Calculations with PBE in VASP supply the defect formation energy and density of states near the Fermi level of 10 point defects in crystals that contain aluminium, and the table collects the results.

| crystal | crystal structure | defect | defect formation energy (eV) | DOS within 0.4 eV of the Fermi level (states/eV per atom) |
|---|---|---|---|---|
| Ti4AlInC2 | P-6m2 | Ti vacancy (site 2 of 2), cell of 31 atoms | 5.0 | 0.5 |
| AlCo | CsCl type | Co-on-Al antisite, cell of 32 atoms | 0.7 | 0.6 |
| Ti2AlCu | Pmmm | Cu vacancy, cell of 31 atoms | 2.0 | 1.0 |
| MgAlAu2 | P6_3/mmc | Al vacancy, cell of 31 atoms | 1.3 | 0.3 |
| AlInSbP | R3m | Al-on-Sb antisite, cell of 28 atoms | 0.1 | 0.3 |
| TiNbAl6 | C2/m | Al vacancy (next to 8 Al, 2 Nb and 2 Ti), cell of 23 atoms | 2.4 | 0.5 |
| AlGa5Ru6 | Pmmm | Ru vacancy (next to 8 Ga), cell of 23 atoms | 0.4 | 0.7 |
| BaCaAl4 | Pmmm | Al interstitial, cell of 25 atoms | 0.1 | 0.5 |
| Al3Pt2 | P-3m1 | Al vacancy (6-fold site), cell of 29 atoms | 2.1 | 0.2 |
| AlNiCuAg | F-43m | Ag-on-Cu antisite, cell of 32 atoms | 0.4 | 0.4 |

In this table, the density of states near the Fermi level and the defect formation energy show no clear relation to each other. The 3 crystals that contain titanium have a mean defect formation energy of 3.1 eV, compared with 0.7 eV for the remaining ones.

The defects considered here are neutral, and their energies refer to atoms exchanged with the pure elements.